How films with (100) faces that contain oxygen compare in work function and density of states near the Fermi level

Here are 12 films with (100) faces that contain oxygen, each with its work function and density of states near the Fermi level. The numbers come from calculations with LDA, run in SIESTA. The atomic positions and cells come from an earlier relaxation with PBE.

| crystal | crystal structure | film | work function (eV) | DOS within 0.2 eV of the Fermi level (states/eV per atom) |
|---|---|---|---|---|
| IrO2(100) | rutile | 4.5 Å | 6.20 | 0.9 |
| PtIrO4(100) | P-42_1m | 6.9 Å | 6.80 | 0.8 |
| TiRuO4(100) | P-42_1m | 9.3 Å | 6.52 | 0.7 |
| RuWO4(100) | – | 10 Å, O at the surface | 5.88 | 0.7 |
| TiVO4(100) | I-4m2 | 3.8 Å | 5.05 | 0.6 |
| Ru3W3Se2O10(100) | – | 10 Å, Se at the surface | 4.93 | 0.6 |
| VO2(100) | rutile | 11.5 Å | 6.05 | 0.5 |
| Ru3W3S2O10(100) | – | 10 Å, S at the surface | 5.07 | 0.4 |
| Hf3WO8(100) | Cmmm | 6.8 Å | 4.68 | 0.4 |
| TaVO4(100) | Cmmm | 9.9 Å | 4.54 | 0.4 |
| NbO2(100) | C2/m | 18.5 Å | 3.16 | 0.3 |
| HfWO4(100) | Pmn2_1 | 7.6 Å | 3.03 | 0.3 |

- In most cases, the crystals with the higher density of states near the Fermi level also show the larger work function.
- The tendency does not hold for Ru3W3Se2O10(100) and Ru3W3S2O10(100). Of the two, Ru3W3Se2O10(100) has the higher density of states near the Fermi level, at 0.6 states/eV per atom compared with 0.4 states/eV per atom. But its work function of 4.93 eV is smaller than the 5.07 eV of Ru3W3S2O10(100).
- PtIrO4(100) has the largest work function in the table. The smallest belongs to HfWO4(100).